Crystals of four elements: elastic constant C33, longitudinal speed of sound and transverse speed of sound

Below are 10 crystals of four elements. For each one, the table gives elastic constant C33, longitudinal speed of sound and transverse speed of sound. The values come from r2SCAN calculations in the unnamed code.

| crystal | structure | C33 (GPa) | longitudinal speed of sound (km/s) | transverse speed of sound (km/s) |
|---|---|---|---|---|
| Y2AlGaO6 | R3 | 144.8 | 6.80 | 3.895 |
| CaSn2PbO6 | P4/mmm | 320.0 | 6.37 | 3.579 |
| ZnAlSeN | R3m | 252.8 | 6.21 | 3.415 |
| Ga2InCuO4 | P-6m2 | 449.7 | 6.22 | 3.303 |
| Zr2Mo2CN | I-4m2 | 186.9 | 5.96 | 3.082 |
| AlInCu2O4 | P-3m1 | 465.6 | 6.22 | 2.980 |
| Lu6AlGaO12 | R-3 | 235.8 | 5.60 | 2.946 |
| GaIn3As2P2 | R3m | 130.4 | 4.70 | 2.619 |
| ZnCd3Te2Se2 | P3m1 | 85.6 | 3.43 | 1.634 |
| ZnCdHgTe3 | P3m1 | 75.7 | 3.17 | 1.596 |

The elastic constant C33 ranges from 75.7 GPa for ZnCdHgTe3 to 465.6 GPa for AlInCu2O4. Sort the crystals by longitudinal speed of sound. The elastic constant C33 then mostly rises along the list. So a higher longitudinal speed of sound tends to go with a higher elastic constant C33. The tendency does not hold for Y2AlGaO6 and ZnAlSeN. The longitudinal speed of sound is 6.80 km/s for Y2AlGaO6 and 6.21 km/s for ZnAlSeN. The elastic constant C33 is 144.8 GPa for Y2AlGaO6 and 252.8 GPa for ZnAlSeN, so lower for Y2AlGaO6.